The table lists the change in volume per atom and distance to the site's neighbours of 17 germanium-doped crystals. All values were calculated with PBE in Quantum ESPRESSO.

```
crystal    crystal structure                      defect  change in volume (%)  mean distance to neighbours (Å)
Ga3In5N8                 P-4  Ge-doped, cell of 32 atoms                  0.41                            1.923
InN              zinc blende  Ge-doped, cell of 32 atoms                 -1.60                            1.931
In6PN5                    Cm  Ge-doped, cell of 36 atoms                 -1.00                            2.042
GaB2P3                 I-4m2  Ge-doped, cell of 30 atoms                  0.65                            2.092
AlB2P3                  P3m1  Ge-doped, cell of 24 atoms                  4.75                            2.334
AlP                 wurtzite  Ge-doped, cell of 36 atoms                  0.92                            2.464
AlGaIn2P4               P3m1  Ge-doped, cell of 32 atoms                  0.53                            2.473
Ga2SbP                 P-4m2  Ge-doped, cell of 32 atoms                  0.36                            2.488
AlInSbP                  R3m  Ge-doped, cell of 28 atoms                 -1.57                            2.531
YScGaN3                 P3m1  Ge-doped, cell of 24 atoms                  9.65                            2.561
Ir2Si3                 P-3m1  Ge-doped, cell of 30 atoms                  0.76                            2.574
AlIn2P3                 P3m1  Ge-doped, cell of 24 atoms                  1.09                            2.574
Li2AlPd                F-43m  Ge-doped, cell of 32 atoms                 -0.23                            2.607
AlIn2As3                P3m1  Ge-doped, cell of 24 atoms                  1.19                            2.610
In4As3P                P-43m  Ge-doped, cell of 32 atoms                  0.06                            2.633
In2SbP                  P3m1  Ge-doped, cell of 36 atoms                 -1.35                            2.637
In6SbAs4P                 R3  Ge-doped, cell of 24 atoms                  0.11                            2.647
```

Ge-doped In6SbAs4P has the largest distance to the site's neighbours in the table, 2.647 Å. Ge-doped Ga3In5N8 has the smallest distance to the site's neighbours, 1.923 Å. Knowing the change in volume per atom of a crystal here does not help predict its distance to the site's neighbours.